The table lists the mean nearest-neighbour distance and density of states near the Fermi level of 16 films with (100) faces. All values were calculated with PBEsol in VASP 6.6.1.

| crystal | crystal structure | film | mean nearest-neighbour distance (Å) | DOS within 0.2 eV of the Fermi level (states/eV per atom) |
|---|---|---|---|---|
| RuO2(100) | – | 9 Å, O at the surface | 1.9113 | 0.5 |
| Ti4CN(100) | I-4m2 | 6.2 Å | 2.0331 | 0.7 |
| CoCuSi2(100) | Pmn2_1 | 8.5 Å | 2.2501 | 0.4 |
| NbCoNiSi2(100) | I-4m2 | 7.1 Å | 2.2847 | 0.9 |
| WP(100) | I4_1md | 4.8 Å | 2.3894 | 0.5 |
| Ce2AlFe2Si(100) | – | 8 Å, Al at the surface | 2.4263 | 1.3 |
| Pd4SiGe(100) | C2/m | 13.2 Å | 2.4336 | 0.3 |
| TiSi(100) | Pnma | 9.7 Å | 2.4423 | 0.6 |
| InCo2Sb(100) | C2/m | 6.0 Å | 2.4883 | 1.1 |
| TiTaSi4(100) | C2/m | 20.4 Å | 2.5116 | 0.5 |
| Ti3TaAl6Ni2(100) | P2/m | 6.7 Å | 2.5438 | 0.8 |
| InPd2Sb(100) | Pmn2_1 | 5.9 Å | 2.6333 | 0.6 |
| TaW(100) | C2/m | 6.4 Å | 2.6592 | 1.2 |
| NaPd3(100) | I4/mmm | 5.9 Å | 2.6835 | 0.9 |
| Na3Zn5In2Sb5(100) | – | 11 Å, In at the surface | 2.8215 | 0.2 |
| InAu3(100) | – | 7 Å, Au at the surface | 2.9053 | 0.4 |

Of all entries, the density of states near the Fermi level of Ce2AlFe2Si(100) is highest (1.3 states/eV per atom). That of Na3Zn5In2Sb5(100) is lowest (0.2 states/eV per atom). No clear tendency links the mean nearest-neighbour distance to the density of states near the Fermi level in these data.